Values of bulk modulus, shear modulus and maximum zone-centre phonon frequency without LO shift calculated for crystals of space group Cmmm

The table lists the bulk modulus, shear modulus and maximum zone-centre phonon frequency without LO shift of 18 crystals of space group Cmmm, calculated with PET-OMat-S in UPET. The mean atomic mass is independent of the calculations, being determined by the formula.

```
crystal	mean atomic mass (u)	bulk modulus (GPa)	shear modulus (GPa)	max. phonon at Γ, no LO shift (cm⁻¹)
ZrCoH2	38.04	153.1	68	1379.70
Re2MoO9	51.03	139.9	103	764.47
GeTeO4	44.04	161.8	74	631.93
HfTaCo4Si4	70.75	194.5	94	522.08
VNi3Si8	37.64	134.4	37	414.51
LiY2MgNi	53.55	37.5	17	377.16
Al2GaPtRu2	86.82	193.3	98	325.45
Al3Ga	37.67	64.6	16	310.86
MnFe3Co2	56.72	192.6	90	301.80
CsRbFe4As4	74.14	32.4	20	294.87
TiFe3Co2	55.54	159.3	66	287.56
Fe2Ni9Pt	69.58	187.9	90	270.87
In3CoNi2	86.80	102.9	47	244.15
FePd3	93.78	105.4	62	236.13
Cs2Pb2BrCl5	93.74	20.6	8	226.52
NiAg7	101.72	98.5	25	184.89
Pb4TeSeS2	137.44	46.9	22	184.30
Ge3SnSe4	81.56	54.4	31	164.50
```

Crystals with a higher bulk modulus tend to have a higher shear modulus as well. The trend does not hold for MnFe3Co2 relative to Re2MoO9. The bulk modulus is higher for MnFe3Co2 (192.6 GPa) than for Re2MoO9 (139.9 GPa), while the shear modulus is lower for MnFe3Co2 (90 GPa) than for Re2MoO9 (103 GPa). The bulk modulus ranges from 20.6 GPa for Cs2Pb2BrCl5 to 194.5 GPa for HfTaCo4Si4. Averaged over the 5 crystals that contain cobalt, the bulk modulus is 160.5 GPa, against 98.3 GPa for the rest.